The following table gives mean nearest-neighbour distance and band gap for 8 crystals of space group Ia-3. The values were obtained with r2SCAN, as implemented in VASP.

```
crystal  mean nearest-neighbour distance (Å)  band gap (eV)
Sn                                    2.8378          0.000
Al                                    2.5613          0.000
Zn3As2                                2.4491          0.189
Ge                                    2.4303          0.000
Zn3P2                                 2.3560          0.627
Si                                    2.3168          0.000
Y2O3                                  2.2514          4.668
Al2O3                                 1.8567          6.337
```

Among these crystals, the mean nearest-neighbour distance is largest for Sn, at 2.8378 Å, and smallest for Al2O3, at 1.8567 Å. In general, the mean nearest-neighbour distance is smaller where the band gap is larger. Zn3As2 does not follow this tendency: its band gap is larger than that of Si (0.189 eV compared with 0.000 eV), yet its mean nearest-neighbour distance is larger (2.4491 Å compared with 2.3168 Å).